**Crystals of space group Pm: density and shear modulus**

Below are 8 crystals of space group Pm with their density and shear modulus, all computed with MACE-MPA-0 using MACE.

```
crystal        density (g/cm³)  shear modulus (GPa)
Nb3Ni4WSi4                8.40                  100
ZrHfSi2                   7.82                  103
MnFe2NiB4                 7.10                  133
CaHfTiPbO6                7.03                   47
Si4Ge3SnPb3C5             6.51                   27
TiSbTe2Se2                5.24                    7
Cs2Y2S3O                  4.23                   22
Ca4Se3SO12                3.48                   28
```

The highest density belongs to Nb3Ni4WSi4, at 8.40 g/cm³, and the lowest density to Ca4Se3SO12, at 3.48 g/cm³. Crystals with a higher density tend to have a higher shear modulus. An exception: Nb3Ni4WSi4 has a higher density than MnFe2NiB4 (8.40 g/cm³ against 7.10 g/cm³), yet its shear modulus is lower (100 GPa against 133 GPa). Compared with Ca4Se3SO12, TiSbTe2Se2 too combines a higher density (5.24 g/cm³ against 3.48 g/cm³) with a lower shear modulus (7 GPa against 28 GPa). The 3 crystals that contain silicon have a mean density of 7.58 g/cm³, the others one of 5.42 g/cm³. MnFe2NiB4 and CaHfTiPbO6 have nearly the same density (7.10 g/cm³ and 7.03 g/cm³) but clearly different shear moduli (133 GPa and 47 GPa).